### Crystals of space group Pm-3m: shortest interatomic distances

For 11 crystals of space group Pm-3m, the shortest interatomic distances were calculated with PBE using the unnamed code. The results are given in the table. Mean atomic masses were computed from the formula of each crystal and are not results of the calculations.

| crystal | shortest distance (Å) | mean atomic mass (u) |
|---|---|---|
| Ba3PtC | 2.755 | 124 |
| Ir | 2.570 | 192 |
| Ag | 2.751 | 108 |
| Cu3N | 1.913 | 51 |
| W3N4 | 2.108 | 87 |
| Fe4N | 1.893 | 47 |
| CaB6 | 1.674 | 15 |
| Mn3SiN | 1.860 | 41 |
| Mg3SiO | 2.111 | 23 |
| Cs3AuS | 3.339 | 126 |
| Ni | 2.332 | 59 |

With some exceptions, the crystals with a larger shortest interatomic distance are also those with a higher mean atomic mass. Compared with Ir, Ba3PtC has a larger shortest interatomic distance (2.755 Å against 2.570 Å) and nevertheless a lower mean atomic mass (124 u against 192 u).